# Table of substitution energy and density of states near the Fermi level: point defects in crystals that contain cobalt

Calculated with PBE in VASP, the substitution energy and density of states near the Fermi level of 9 point defects in crystals that contain cobalt are collected in the table below.

```
crystal     crystal structure                      defect  substitution energy (eV)  DOS within 0.4 eV of the Fermi level (states/eV per atom)
CoP3                     Im-3  Cu-doped, cell of 32 atoms                      2.77                                                        0.2
Co3Ni2Si10               C2/m  Cu-doped, cell of 30 atoms                      1.61                                                        0.2
Al6CoRh                 P-6m2  Zn-doped, cell of 32 atoms                      0.20                                                        0.2
Li2FeCoP2               P-4m2  Cu-doped, cell of 24 atoms                      1.09                                                        0.3
CoNiSi3Ge                 R3m  Al-doped, cell of 24 atoms                      2.61                                                        0.3
Zr4Co7Ge6               Im-3m  Ta-doped, cell of 34 atoms                      1.39                                                        0.6
TiCoSi                  P-62m  Bi-doped, cell of 27 atoms                      2.98                                                        0.8
Fe7Co                   Im-3m  Ni-doped, cell of 32 atoms                      0.24                                                        0.8
V3Co                    Pm-3n  Al-doped, cell of 32 atoms                      0.37                                                        1.1
```

The substitution energy ranges from 0.20 eV for Zn-doped Al6CoRh to 2.98 eV for Bi-doped TiCoSi. Across the table, the substitution energy says little about the density of states near the Fermi level. A mean substitution energy of 2.40 eV holds for the 3 crystals that contain silicon. The remaining ones average 1.01 eV.

Defect energies are for neutral defects and for atoms exchanged with the pure elements.